### Table of Drude plasma energy, product of resistivity and mean free path and density of states near the Fermi level for crystals that contain molybdenum

The table lists the Drude plasma energy, product of resistivity and mean free path and density of states near the Fermi level of 10 crystals that contain molybdenum, calculated with PBEsol in the unnamed plane-wave code. The mean atomic mass is not a calculated result but follows directly from the chemical formula.

| crystal | structure | Drude plasma energy (eV) | resistivity × mean free path (×10⁻¹⁶ Ω m²) | mean atomic mass (u) | DOS within 0.2 eV of the Fermi level (states/eV per atom) |
|---|---|---|---|---|---|
| TiMoGe | R3m | 2.2 | 21.765 | 72.15 | 0.888 |
| MoSiC2 | R3m | 3.1 | 18.789 | 37.01 | 0.395 |
| TiMoSi4 | P4/mmm | 4.4 | 14.593 | 42.69 | 0.332 |
| WMoGe | I-4m2 | 4.8 | 10.926 | 117.47 | 0.728 |
| MoB | WC type | 7.0 | 5.250 | 53.38 | 0.888 |
| WMoSi | R3m | 5.9 | 6.399 | 102.62 | 1.046 |
| VMo3 | Fm-3m | 7.7 | 6.797 | 84.70 | 0.527 |
| HfMoC | R3m | 3.9 | 12.438 | 95.48 | 0.639 |
| Mo2N | rutile | 4.1 | 10.759 | 68.64 | 0.701 |
| WMoGe4 | P4/mmm | 2.9 | 27.652 | 95.05 | 0.263 |

The Drude plasma energy is highest for VMo3, with 7.7 eV, and lowest for TiMoGe, with 2.2 eV. Where the product of resistivity and mean free path is larger, the Drude plasma energy is usually lower.

One departure from the trend concerns TiMoSi4 and HfMoC. The product of resistivity and mean free path is 14.593 ×10⁻¹⁶ Ω m² for TiMoSi4 and 12.438 ×10⁻¹⁶ Ω m² for HfMoC, while the Drude plasma energy is 4.4 eV and 3.9 eV respectively, so the Drude plasma energy of TiMoSi4 is higher. The mean Drude plasma energy is 3.3 eV for the 3 crystals that contain germanium and 5.2 eV for all other crystals in the table.